### Crystals of four elements compared by elastic constant C44 and minimum optical phonon frequency

I run PET-OMAD-S calculations in UPET 0.3.1 for 12 crystals of four elements, and the table shows the resulting elastic constant C44 and minimum optical phonon frequency.

```
crystal      structure  C44 (GPa)  min. optical phonon at Γ (cm⁻¹)
Cs2AgSbCl6       Fm-3m          9                            20.93
Cd6TeSe2S3        P31m         13                            34.41
BeCd3TeSe3        P3m1         15                            28.13
Ga2In2Sb3P         R3m         19                            28.25
Nb2Si4Ge3C3       P3m1         31                            35.40
TiAgPtRu         F-43m         79                           135.86
Al2GaBN4          P3m1        101                           128.14
Hf2TiNb2N5        I4mm        104                            77.55
W3MoSi5Ge3        P4mm        153                            77.30
ZrNb2MoN4        P-3m1        180                           116.06
Hf2Ta2CN3        P-6m2        187                            82.87
ZrHfWC3           P3m1        206                           104.34
```

TiAgPtRu has the highest minimum optical phonon frequency in the table, 135.86 cm⁻¹, and Cs2AgSbCl6 the lowest, 20.93 cm⁻¹. I see a tendency for the elastic constant C44 to be higher in crystals whose minimum optical phonon frequency is higher. TiAgPtRu and Hf2Ta2CN3 go against this: TiAgPtRu has the higher minimum optical phonon frequency (135.86 cm⁻¹ against 82.87 cm⁻¹), yet its elastic constant C44 is lower, 79 GPa against 187 GPa. The mean minimum optical phonon frequency is 101.16 cm⁻¹ among the crystals that contain nitrogen (there are 4) and 58.08 cm⁻¹ among the others.